Below you will find 12 lead-doped crystals that contain phosphorus, together with their change in volume per atom, distance to the site's neighbours and maximum gap near the Fermi level. These numbers were calculated using VASP and r2SCAN.

```
crystal     crystal structure                      defect  change in volume (%)  mean distance to neighbours (Å)  max. gap near the Fermi level (eV)
Al4Ga2AsP5                 Cm  Pb-doped, cell of 36 atoms                 2.303                             2.68                                 1.2
AlGa2In3P6               P3m1  Pb-doped, cell of 36 atoms                 2.389                             2.71                                 0.5
In5As2P3                 Imm2  Pb-doped, cell of 30 atoms                 1.680                             2.75                                 0.2
Al4SbP3                    Cm  Pb-doped, cell of 32 atoms                 2.412                             2.74                                 0.6
Al2BP3                   P3m1  Pb-doped, cell of 24 atoms                 2.960                             2.60                                 0.6
AlPO4                  C222_1  Pb-doped, cell of 24 atoms                 7.750                             2.21                                 4.4
AlP                  wurtzite  Pb-doped, cell of 36 atoms                 2.235                             2.66                                 1.0
Al7Sb2P5                  R3m  Pb-doped, cell of 42 atoms                 2.021                             2.72                                 0.3
Al3InSbP3                Pmm2  Pb-doped, cell of 32 atoms                 1.312                             2.70                                 0.4
AlGeP                    P3m1  Pb-doped, cell of 24 atoms                 2.697                             2.61                                 0.4
Al2GaIn2P5                 Cm  Pb-doped, cell of 30 atoms                 1.096                             2.69                                 0.9
CdGeP2                  I-42d  Pb-doped, cell of 32 atoms                 2.386                             2.58                                 1.0
```

The distance to the site's neighbours ranges from 2.21 Å for Pb-doped AlPO4 up to 2.75 Å for Pb-doped In5As2P3. As a rule, crystals with a larger maximum gap near the Fermi level have a smaller distance to the site's neighbours, though there are exceptions. Compare Pb-doped Al4Ga2AsP5 with Pb-doped Al2BP3. Although Pb-doped Al4Ga2AsP5 has the larger maximum gap near the Fermi level of the two (1.2 eV and 0.6 eV), its distance to the site's neighbours of 2.68 Å is larger than the 2.60 Å of Pb-doped Al2BP3.